The table gives calculated values for 8 crystals that contain gold. It shows the electronic permittivity and shear modulus. We used PBEsol in VASP for all of them.

| crystal | structure | electronic relative permittivity | shear modulus (GPa) |
|---|---|---|---|
| Au6AsPS6 | R3 | 11.18 | 11 |
| Au3PS3 | R3c | 10.51 | 8 |
| GaAuS2 | R-3m | 9.49 | 23 |
| ScAuS2 | R-3m | 8.47 | 17 |
| KAu3Se2 | P-3m1 | 8.22 | 8 |
| RbAu3Se2 | P-3m1 | 7.46 | 7 |
| CsAu | CsCl type | 6.12 | 8 |
| AuCl | I4_1/amd | 5.65 | 3 |

In most cases, a higher electronic permittivity goes with a higher shear modulus. There may be exceptions. The trend does not hold for Au6AsPS6 and GaAuS2. Au6AsPS6 has an electronic permittivity of 11.18 and GaAuS2 one of 9.49. Still, the shear modulus of Au6AsPS6 is lower: 11 GPa against 23 GPa. 4 crystals in the table contain sulfur. Their mean shear modulus is 15 GPa. The other crystals have a mean shear modulus of 6 GPa. GaAuS2 has the highest shear modulus in the table, at 23 GPa. AuCl has the lowest shear modulus, at 3 GPa.